### Computed band gap and formation energy of crystals of space group P1

Below you will find band gap and formation energy of 12 crystals of space group P1. The numbers come from PBEsol calculations run in Quantum ESPRESSO. The mean atomic mass column is worked out from the formula and is not an output of the calculations.

| crystal | band gap (eV) | formation energy (eV/atom) | mean atomic mass (u) |
|---|---|---|---|
| Zr3HfO8 | 3.64 | -3.5571 | 48.35 |
| Ba3GeSnB6O16 | 3.42 | -2.5078 | 34.23 |
| Ta2SbAsO8 | 2.41 | -2.1796 | 57.21 |
| Nb4As3PO16 | 2.36 | -2.1015 | 36.81 |
| La3Y3TaNbS14 | 0.98 | -1.7591 | 63.92 |
| Al5Ga3P4N4 | 0.26 | -0.6043 | 32.75 |
| Zn4Cd6Te3SeS6 | 0.73 | -0.5617 | 79.51 |
| Al4Co2CuPt | 0.00 | -0.5442 | 60.55 |
| Al3Ga2InAs3P3 | 1.04 | -0.3836 | 54.41 |
| AuPtGe7Sn | 0.00 | -0.0541 | 101.92 |
| Zn3Al6In | 0.00 | 0.0783 | 47.29 |
| ZnAl6In3 | 0.00 | 0.1098 | 57.17 |

The 4 crystals that contain oxygen have a mean band gap of 2.96 eV, against 0.38 eV for the rest. In most cases a higher formation energy goes along with a smaller band gap. The trend breaks for Al3Ga2InAs3P3 and Al5Ga3P4N4. With -0.3836 eV/atom against -0.6043 eV/atom, the formation energy of Al3Ga2InAs3P3 is higher, while its band gap of 1.04 eV is larger than the 0.26 eV of Al5Ga3P4N4.